### Distance to the site's neighbours, change in volume per atom and maximum gap near the Fermi level of point defects in crystals that contain gallium

Listed are 14 point defects in crystals that contain gallium with their distance to the site's neighbours, change in volume per atom and maximum gap near the Fermi level, all computed at the PBEsol level in VASP 6.6.1.

\begin{tabular}{lrrrrr}
\hline
crystal & crystal structure & defect & mean distance to neighbours (Å) & change in volume (\%) & max. gap near the Fermi level (eV) \\
\hline
AlGa2N3 & Cmc2\_1 & 5.56\% O & 1.99 & 1.2 & 2.335 \\
Ga3AlN4 & P3m1 & O-doped, cell of 32 atoms & 2.01 & 1.2 & 1.822 \\
ScAlGa2N4 & P-42m & 25\% C & 2.03 & 2.9 & 1.587 \\
GaN & zinc blende & Mg-doped, cell of 32 atoms & 2.04 & 0.8 & 1.806 \\
AlGaCu2O4 & P-3m1 & In-doped, cell of 32 atoms & 2.11 & 3.2 & 1.196 \\
AlGa3O6 & R3 & 8.33\% Sn & 2.11 & 3.2 & 2.811 \\
InGaZnO4 & R3m & Pb-doped, cell of 28 atoms & 2.17 & 4.9 & 0.515 \\
Ga2CdGeN4 & I-4 & Ag-doped, +1.5\% biaxial strain in the (001) plane, cell of 32 atoms & 2.22 & 0.0 & 0.497 \\
Sc2AlGaN4 & I-4 & 25\% Pb & 2.30 & 3.9 & 1.225 \\
GaIn3P4 & P-43m & Si-doped, cell of 32 atoms & 2.50 & 0.4 & 0.659 \\
Ga2In2AsP3 & Pm & 25\% Cd & 2.52 & 2.4 & 0.408 \\
Ga2InAsP2 & Imm2 & Sn-doped, cell of 30 atoms & 2.64 & 1.5 & 0.242 \\
AlGa2In3P6 & P3m1 & Pb-doped, cell of 36 atoms & 2.70 & 2.3 & 0.256 \\
Al4GaSb5 & Imm2 & Cd-doped, cell of 30 atoms & 2.75 & 0.7 & 0.830 \\
\hline
\end{tabular}

- As a rule, the distance to the site's neighbours is smaller where the maximum gap near the Fermi level is larger.
- Cd-doped Al4GaSb5 is an exception: its maximum gap near the Fermi level is larger than that of Ag-doped Ga2CdGeN4 (0.830 eV against 0.497 eV), yet its distance to the site's neighbours is larger (2.75 Å against 2.22 Å).
- AlGa3O6 with 8.33% Sn is also an exception: its maximum gap near the Fermi level is larger than that of ScAlGa2N4 with 25% C (2.811 eV against 1.587 eV), yet its distance to the site's neighbours, 2.11 Å, is larger than the 2.03 Å of ScAlGa2N4 with 25% C.
- Of these crystals, Cd-doped Al4GaSb5 has the largest distance to the site's neighbours, at 2.75 Å, and AlGa2N3 with 5.56% O the smallest distance to the site's neighbours, at 1.99 Å.
- Mean distance to the site's neighbours: 2.59 Å for the 4 crystals that contain phosphorus, 2.17 Å for the rest.